Here the calculated elastic constant C33, elastic constant C12 and minimum optical phonon frequency are shown for 11 crystals that contain lithium. The values come from PET-MAD-S 1.6+D3(BJ) calculations carried out in UPET.

```
crystal             C33 (GPa)  C12 (GPa)  min. optical phonon at Γ (cm⁻¹)
LiSbS2 (P-3m1)             88      31.02                               69
LiLaBr4 (R-3m)             15      56.70                             -153
Li3BiTe3 (R3c)             31      16.07                               24
LiBiBr4 (R-3m)             53      20.00                               13
K5LiS3 (P-62m)             18      28.88                              -81
LiSbBr4 (R-3m)             60      20.39                              -30
Li3BiSe3 (R3c)             42      21.71                               49
Li2VBiO6 (R3)             230      62.52                              168
LiBiNF (R3m)               51     100.19                               64
NaLiHfMoO6 (R3)           194      51.79                              127
LiIn3P2Te2 (P-4m2)         56      16.70                               41
```

The two ends of the minimum optical phonon frequency column are Li2VBiO6, whose value of 168 cm⁻¹ is the highest, and LiLaBr4, whose value of -153 cm⁻¹ is the lowest. The minimum optical phonon frequency mostly follows the elastic constant C33, so that a higher elastic constant C33 tends to come with a higher minimum optical phonon frequency. Li3BiSe3 and LiSbBr4 are one counterexample. The elastic constant C33 of LiSbBr4 (60 GPa) is higher than that of Li3BiSe3 (42 GPa), but the minimum optical phonon frequency of LiSbBr4 (-30 cm⁻¹) is lower than that of Li3BiSe3 (49 cm⁻¹). LiIn3P2Te2 and LiBiNF also depart from the tendency: the elastic constant C33 is higher for LiIn3P2Te2 (56 GPa) than for LiBiNF (51 GPa), whereas the minimum optical phonon frequency is lower for LiIn3P2Te2 (41 cm⁻¹) than for LiBiNF (64 cm⁻¹). Taken together, the 3 crystals in the table that contain bromine have a mean minimum optical phonon frequency of -57 cm⁻¹. For the other crystals, the mean is 58 cm⁻¹. In the phonon table, a negative frequency stands for an imaginary one. An imaginary frequency means that the structure is not stable in this form.